# Data on lattice parameter a and density for crystals of space group P3m1 that contain sulfur

Listed below are 10 crystals of space group P3m1 that contain sulfur with their lattice parameter a and density, as obtained from LDA calculations in SIESTA. The mean atomic mass follows directly from the formula of each crystal and is not a result of the calculations.

```
crystal,mean atomic mass (u),a (Å),density (g/cm³)
Pt2Te3S,134.2,3.929,10.1
VPt3Se7S,101.8,3.661,8.6
Zr2Hf2Se5S3,85.9,3.660,6.3
NbPt3Se7S,105.3,3.649,8.7
TaPt3Se7S,112.6,3.643,9.3
Ge2Sn2SeS7,57.2,3.565,4.6
GeSeS,61.2,3.509,5.0
NbSeS,68.0,3.346,5.8
ZrW2S6,72.4,3.242,6.8
TiMoSeS3,53.2,3.233,5.0
```

- Where the mean atomic mass is higher, the lattice parameter a is mostly larger as well.
- Against the trend, ZrW2S6, although its mean atomic mass (72.4 u) is higher than that of Ge2Sn2SeS7 (57.2 u), has a lattice parameter a of 3.242 Å, which is smaller than the 3.565 Å of Ge2Sn2SeS7.
- TaPt3Se7S and VPt3Se7S also depart from the tendency. TaPt3Se7S has the higher mean atomic mass (112.6 u vs. 101.8 u) but the smaller lattice parameter a (3.643 Å vs. 3.661 Å).